## Crystals of space group I4_1md that contain oxygen: lattice parameter a and density

We calculated the lattice parameter a and density for 6 crystals of space group I4_1md that contain oxygen with PBE+D3(BJ) in CP2K, and the results are listed below. The mean atomic mass in the table is not a result of the calculations. It follows directly from the chemical formula.

```
crystal  a (Å)  mean atomic mass (u)  density (g/cm³)
PbCO4     6.67                 47.20             4.90
SiGeO4    6.14                 27.45             5.17
SnSiO4    6.41                 35.13             5.71
GeSnO4    6.59                 42.56             6.32
SiPbO4    6.60                 49.88             7.47
GePbO4    6.76                 57.30             7.89
```

Of all the crystals in the table, GePbO4 has the largest lattice parameter a, 6.76 Å, and SiGeO4 has the smallest, 6.14 Å. There is a tendency here: a higher mean atomic mass usually goes along with a larger lattice parameter a. Here is one case that does not fit: the mean atomic mass is 49.88 u for SiPbO4 and 47.20 u for PbCO4, while the lattice parameter a is 6.60 Å for SiPbO4 and 6.67 Å for PbCO4, so SiPbO4 has the smaller lattice parameter a of the two. Averaged over the 3 crystals that contain lead, the lattice parameter a is 6.68 Å. Over all the others, it is 6.38 Å.